For 7 crystals of space group R-3m I ran PBE calculations in the unnamed code. The table shows the resulting volume per atom, minimum direct gap, Young's modulus and elastic constant C33.

| crystal | volume per atom (Å³) | minimum direct gap (eV) | Young's modulus (GPa) | C33 (GPa) |
|---|---|---|---|---|
| CdPbS2 | 23.76 | 1.132 | 63 | 92.6 |
| Ga3In2N5 | 11.04 | 0.720 | 243 | 401.2 |
| SiC | 11.09 | 1.828 | 376 | 484.0 |
| TlBiTe2 | 36.30 | 0.464 | 43 | 36.9 |
| KLuS2 | 25.12 | 3.183 | 73 | 78.8 |
| LiAg3O2 | 16.74 | 0.893 | 19 | 85.1 |
| SrCaO2 | 15.77 | 3.640 | 152 | 180.9 |

Of all the entries, SiC comes out with the highest elastic constant C33 (484.0 GPa), while the lowest elastic constant C33 belongs to TlBiTe2 (36.9 GPa). I see a tendency for a larger volume per atom to come with a lower elastic constant C33, with a few entries that don't follow it. It doesn't hold for every pair. For CdPbS2 I get a volume per atom of 23.76 Å³ and an elastic constant C33 of 92.6 GPa, for LiAg3O2 a volume per atom of 16.74 Å³ and an elastic constant C33 of 85.1 GPa, so CdPbS2 has the larger volume per atom but its elastic constant C33 is higher.